Density and band gap for a set of crystals that contain yttrium

Here we collect calculated density and band gap for 10 crystals that contain yttrium. The calculations used r2SCAN and were run in VASP. No calculation was needed for the mean atomic mass, since it follows from the formula.

| crystal | structure | density (g/cm³) | band gap (eV) | mean atomic mass (u) |
|---|---|---|---|---|
| YScAl4N6 | Pm | 4.3 | 1.846 | 27 |
| YSc2BN4 | Pmmm | 4.6 | 0.301 | 31 |
| NaYCo4O8 | F-43m | 5.4 | 1.687 | 34 |
| Y2AlCu3O6 | C2/m | 5.1 | 2.585 | 41 |
| YNbO4 | P2/c | 5.6 | 3.862 | 41 |
| YSc3N | Pm-3m | 3.9 | 0.000 | 48 |
| Y3TaO7 | Cmcm | 6.4 | 3.971 | 51 |
| YHfNi4 | F-43m | 9.8 | 0.000 | 84 |
| Lu5YAl2N2 | I4/mmm | 8.7 | 0.000 | 105 |
| Y4InAgHg2 | R-3m | 8.0 | 0.000 | 122 |

YHfNi4 has the highest density in the table (9.8 g/cm³), and YSc3N the lowest (3.9 g/cm³). The mean atomic mass and the density tend to go together in this table: a higher mean atomic mass usually comes with a higher density.

YSc3N and NaYCo4O8 go against this trend. YSc3N has the higher mean atomic mass of the two (48 u against 34 u), yet its density (3.9 g/cm³) is lower than that of NaYCo4O8 (5.4 g/cm³). Even though its atoms are heavier, YSc3N ends up less dense than NaYCo4O8. The reason is that each atom in YSc3N takes up more room, 20.15 Å³ compared with 10.45 Å³. Whether all of these crystals can be made is not something these calculations show, and some of them exist only on paper.